## Table of formation energy, mean nearest-neighbour distance and lattice parameter c for crystals of the NiAs type

This table contains formation energy, mean nearest-neighbour distance and lattice parameter c of 15 crystals of the NiAs type, computed at the LAK level with VASP.

| crystal | formation energy (eV/atom) | mean nearest-neighbour distance (Å) | c (Å) |
|---|---|---|---|
| PtSn | -0.5450 | 2.782 | 5.55 |
| TaC | -0.3301 | 2.290 | 5.55 |
| InN | 0.2118 | 2.376 | 5.69 |
| MoC | 0.0647 | 2.221 | 5.72 |
| AlAs | -0.1605 | 2.638 | 5.85 |
| GaAs | 0.1051 | 2.710 | 6.29 |
| MoP | -0.5686 | 2.475 | 6.44 |
| CrTe | -0.2927 | 2.924 | 6.52 |
| TiSn | 0.0040 | 2.854 | 6.70 |
| MoAs | -0.1689 | 2.577 | 6.76 |
| SiSn | 0.7009 | 2.858 | 6.82 |
| ZrS | -1.6545 | 2.672 | 7.15 |
| GeTe | 0.1711 | 3.078 | 7.41 |
| ZrSe | -1.2757 | 2.787 | 7.50 |
| ZrTe | -0.7766 | 2.966 | 7.98 |

The lattice parameter c increases steadily down the group in the series ZrS 7.15 Å, ZrSe 7.50 Å, ZrTe 7.98 Å, in which only one element is varied. Crystals with a larger lattice parameter c mostly have a larger mean nearest-neighbour distance as well. An exception is seen for MoP and PtSn: MoP has the larger lattice parameter c of the two (6.44 Å against 5.55 Å), yet its mean nearest-neighbour distance is smaller (2.475 Å against 2.782 Å). Among the listed crystals, 3 contain zirconium. Their mean lattice parameter c is 7.54 Å, compared with 6.28 Å for the rest.